Summary of effective hole mass and minimum direct gap in crystals of three elements

Below are 12 crystals of three elements with their effective hole mass and minimum direct gap, all computed at the PBE level using CP2K. Prior to these calculations, each structure was relaxed using PBEsol.

| crystal | hole mass (mₑ) | minimum direct gap (eV) |
|---|---|---|
| Ge5Te3S2 (Cm) | 0.070 | 0.5 |
| Al2In3P5 (Imm2) | 0.245 | 1.5 |
| Ba4As2O (I4/mmm) | 0.252 | 0.7 |
| Cd5SeS4 (R3m) | 0.338 | 0.8 |
| Sc2AlN3 (C2/m) | 0.400 | 0.9 |
| LaFeO3 (R-3c) | 0.630 | 0.8 |
| TiSi4C5 (R3m) | 0.811 | 1.5 |
| Li7VO6 (R3) | 1.077 | 1.9 |
| SrGa2O4 (Cc) | 1.375 | 3.0 |
| Ce2ZrO6 (P-3m1) | 1.882 | 2.0 |
| P2Te2O9 (Cc) | 2.435 | 3.7 |
| YGaO3 (C2/m) | 2.487 | 3.0 |

On the whole, entries whose effective hole mass is larger also show a larger minimum direct gap. Compare LaFeO3 and Al2In3P5: LaFeO3 has the larger effective hole mass, 0.630 mₑ against 0.245 mₑ, yet its minimum direct gap of 0.8 eV is smaller than the 1.5 eV found for Al2In3P5.

Of all entries, YGaO3 has the largest effective hole mass, at 2.487 mₑ, and Ge5Te3S2 the smallest, at 0.070 mₑ. Averaged over the 7 entries that contain oxygen, the effective hole mass is 1.448 mₑ. For the rest it is 0.373 mₑ.